This data set lists the maximum atomic spin moment and substitution energy of 12 point defects in crystals that contain zinc. All values were calculated with PBEsol in Quantum ESPRESSO.

| crystal | crystal structure | defect | max. spin moment of an atom (μB) | substitution energy (eV) |
|---|---|---|---|---|
| Mg5ZnO6 | Cmmm | Au-doped, cell of 48 atoms | 0.45 | 7.80 |
| Zn2Al3InO8 | Cm | N-doped, cell of 28 atoms | 0.44 | 4.93 |
| ZnHgO2 | P3m1 | N-doped, cell of 36 atoms | 0.16 | 3.74 |
| KZn2BBr2O3 | R32 | Sb-doped, cell of 63 atoms | 0.14 | 3.40 |
| ZnO | zinc blende | As-doped, cell of 32 atoms | 0.20 | 3.01 |
| ScZnAlO4 | R3m | Cu-doped, cell of 28 atoms | 0.58 | 2.67 |
| Zn4CdSe4S | R3m | Sb-doped, cell of 30 atoms | 0.22 | 2.46 |
| Mg3ZnO4 | C2/m | Cu-doped, cell of 32 atoms | 0.61 | 2.27 |
| Mg2ZnO3 | P-3m1 | Cu-doped, cell of 24 atoms | 0.62 | 2.26 |
| ZnN2O6 | Pa-3 | Ga-doped, cell of 36 atoms | 0.05 | 1.43 |
| MgZn4CdO6 | Pmm2 | Mn-doped, cell of 24 atoms | 3.70 | 0.35 |
| InGaZnO4 | R3m | Sr-doped, cell of 28 atoms | 0.08 | -0.25 |

Au-doped Mg5ZnO6 has the highest substitution energy of all entries, at 7.80 eV. At the other end is Sr-doped InGaZnO4, with -0.25 eV. No consistent link between substitution energy and maximum atomic spin moment is apparent in these data. Defect energies are given for neutral defects, with atoms exchanged with the pure elements.